## Crystals of space group P3m1 that contain arsenic: volume per atom and formation energy

The following table collects the calculated volume per atom and formation energy of 15 crystals of space group P3m1 that contain arsenic. The calculations were carried out in Quantum ESPRESSO at the PBEsol level. Unlike the other columns, the mean atomic mass is obtained from the formula and not from calculation.

| crystal | volume per atom (Å³) | mean atomic mass (u) | formation energy (eV/atom) |
|---|---|---|---|
| GaIn2Sb2As | 30.50 | 103.0 | -0.08 |
| In4SbAs3 | 29.72 | 100.7 | -0.14 |
| In6SbAs4P | 28.72 | 95.1 | -0.16 |
| GaIn2As3 | 26.38 | 87.4 | -0.21 |
| Ga3SbAs2 | 24.60 | 80.1 | -0.22 |
| AlIn4BAs6 | 24.87 | 78.9 | -0.01 |
| CoNiSbAs | 15.11 | 78.6 | -0.23 |
| Ga4SbAs3 | 24.11 | 78.2 | -0.23 |
| Al2GaSb2As | 27.00 | 73.7 | -0.16 |
| AlGa3SbAs3 | 24.26 | 72.8 | -0.23 |
| Ga3InAsP3 | 22.00 | 61.5 | -0.30 |
| Ti2NbAs2C | 14.62 | 58.4 | -0.73 |
| Al4SbAs3 | 24.36 | 56.8 | -0.33 |
| Al2InAsP4 | 21.97 | 46.0 | -0.20 |
| AlB2As3 | 16.34 | 45.6 | 0.03 |

Of all crystals listed, GaIn2Sb2As has the largest volume per atom (30.50 Å³) and Ti2NbAs2C the smallest (14.62 Å³). A larger volume per atom goes, as a rule, with a higher mean atomic mass. An exception is Al4SbAs3 compared with CoNiSbAs. Although Al4SbAs3 has the larger volume per atom, 24.36 Å³ against 15.11 Å³, its mean atomic mass of 56.8 u is lower than the 78.6 u of CoNiSbAs. For Al4SbAs3 24.36 Å³, Ga4SbAs3 24.11 Å³, In4SbAs3 29.72 Å³, in which one element moves down its group, the volume per atom shows no uniform trend.